## Results for crystals of space group Pm that contain silicon, formation energy, mean nearest-neighbour distance and lattice parameter b

Below you'll find formation energy, mean nearest-neighbour distance and lattice parameter b of 10 crystals of space group Pm that contain silicon, as calculated with optB88-vdW in SIESTA. Unlike the other columns, the mean atomic mass follows from the formula alone.

| crystal | mean atomic mass (u) | formation energy (eV/atom) | mean nearest-neighbour distance (Å) | b (Å) |
|---|---|---|---|---|
| Si2GeN4 | 26.40 | -0.92 | 1.773 | 3.00 |
| Si3Pb3N8 | 58.42 | -0.06 | 1.896 | 3.19 |
| Ni3Pd2PtSi3 | 74.25 | -0.49 | 2.364 | 3.39 |
| Ni3IrSi3Ge | 65.65 | -0.40 | 2.352 | 3.41 |
| Ni3PtSi2Ge2 | 71.57 | -0.36 | 2.359 | 3.49 |
| Pd3IrSi3Ge | 83.55 | -0.44 | 2.454 | 3.50 |
| NiPtSiGe | 88.62 | -0.39 | 2.414 | 3.58 |
| NiPt3Si2Ge2 | 105.67 | -0.45 | 2.428 | 3.61 |
| Pt3IrSi3Ge | 116.79 | -0.53 | 2.444 | 3.65 |
| Sc2NbVSi4 | 43.26 | -0.61 | 2.532 | 3.66 |

Sc2NbVSi4 has the largest lattice parameter b here (3.66 Å), and Si2GeN4 the smallest (3.00 Å). Mostly, the crystals with a larger lattice parameter b also show a larger mean nearest-neighbour distance.

Compare NiPt3Si2Ge2 with Pd3IrSi3Ge: NiPt3Si2Ge2 has the larger lattice parameter b, 3.61 Å against 3.50 Å, while its mean nearest-neighbour distance of 2.428 Å is smaller than the 2.454 Å of Pd3IrSi3Ge. Each heavier member of the group gives a larger value of lattice parameter b: Ni3IrSi3Ge 3.41 Å, Pd3IrSi3Ge 3.50 Å, Pt3IrSi3Ge 3.65 Å.